**On the mean nearest-neighbour distance, elastic constant C33 and Young's modulus of crystals of space group P3m1**

For 10 crystals of space group P3m1, the table gives the mean nearest-neighbour distance, elastic constant C33 and Young's modulus as calculated with PBEsol in the unnamed code.

```
crystal	mean nearest-neighbour distance (Å)	C33 (GPa)	Young's modulus (GPa)
MgZnHgTe3	2.7089	70	40.0
Hg4TeSe3	2.6759	79	36.6
InCuAuSb	2.6652	172	89.3
InAuPdSb	2.7449	172	81.8
Al3CoAg	2.4717	250	184.0
AlGa3P2N2	2.0488	256	137.5
GaB2SbP2	2.1110	262	191.9
AlB2AsP2	2.0701	279	132.7
TaWSiC	2.2972	490	311.5
WSi3C4	1.9014	526	363.9
```

The elastic constant C33 and the mean nearest-neighbour distance mostly move in opposite directions: crystals with a higher elastic constant C33 usually show a smaller mean nearest-neighbour distance. The tendency does not hold for TaWSiC and AlGa3P2N2. Although TaWSiC has a higher elastic constant C33 (490 GPa, compared with 256 GPa), its mean nearest-neighbour distance is larger: 2.2972 Å against 2.0488 Å. No crystal here exceeds InAuPdSb in mean nearest-neighbour distance, and none falls below WSi3C4.